Volume per atom, formation energy and net spin moment per atom in crystals of four elements

Calculated with PBE+U in VASP: volume per atom, formation energy and net spin moment per atom of 8 crystals of four elements. The formula alone gives the mean atomic mass. It is not an output of the calculations.

\begin{tabular}{lrrrrr}
\hline
crystal & structure & volume per atom (Å³) & formation energy (eV/atom) & mean atomic mass (u) & net moment per atom (μB) \\
\hline
LiMnNiF6 & C2/c & 11.0 & -2.710 & 26.06 & 0.667 \\
NaMnAlF6 & P321 & 12.5 & -3.411 & 24.32 & 0.556 \\
KCoSn3O8 & Cm & 13.2 & -1.920 & 44.78 & 0.000 \\
TlCo2BiO6 & P4mm & 13.5 & -1.207 & 62.72 & 0.000 \\
Ba3V2MoO9 & P1 & 13.8 & -2.808 & 50.25 & 0.267 \\
CaMn4BiO7 & C2 & 14.4 & -2.016 & 44.68 & 0.001 \\
RbCrHgF6 & Imma & 16.9 & -2.649 & 50.23 & 0.000 \\
BaSrCoF6 & Aea2 & 17.0 & -3.559 & 44.21 & 0.333 \\
\hline
\end{tabular}

Crystals with a larger net spin moment per atom mostly have a lower mean atomic mass. Ba3V2MoO9 and KCoSn3O8 go against this. Ba3V2MoO9 has the larger net spin moment per atom (0.267 μB against 0.000 μB), yet its mean atomic mass is higher: 50.25 u against 44.78 u. Averaged over the 4 crystals that contain fluorine, the net spin moment per atom comes to 0.389 μB. Over the others it comes to 0.067 μB.